Table of minimum direct gap, density and volume per atom for crystals that contain sulfur

The table below lists the minimum direct gap, density and volume per atom I have calculated so far for 9 crystals that contain sulfur, using r2SCAN+rVV10 in the unnamed code. The mean atomic mass column is taken from the formulas and not from any of the runs.

```
crystal           mean atomic mass (u)  minimum direct gap (eV)  density (g/cm³)  volume per atom (Å³)
BeSO4 (F-43m)                     17.5                      6.6             1.98                14.687
H2C9S2I2N2 (P-1)                  26.8                      1.6             2.83                15.734
CrMoSO5 (Pm)                      32.5                      1.4             3.23                16.687
AlCu2BS4 (I-4)                    36.6                      2.1             3.80                16.004
GaS (P6_3mc)                      50.9                      2.2             3.92                21.565
Ga2Cu2Se3S (C2)                   66.9                      0.8             5.37                20.686
BiSbS3 (Cm)                       85.4                      1.2             5.51                25.740
PbS (Cmcm)                       119.6                      1.5             7.70                25.797
Pb4Te2SeS (Pm)                   149.4                      0.7             7.78                31.869
```

The minimum direct gap ranges from 0.7 eV for Pb4Te2SeS to 6.6 eV for BeSO4. As far as I can see, the minimum direct gap tends to run against the density: where the density is higher, the minimum direct gap is usually smaller. I note an exception in GaS compared with H2C9S2I2N2: its density is higher (3.92 g/cm³ versus 2.83 g/cm³), while its minimum direct gap is larger (2.2 eV versus 1.6 eV).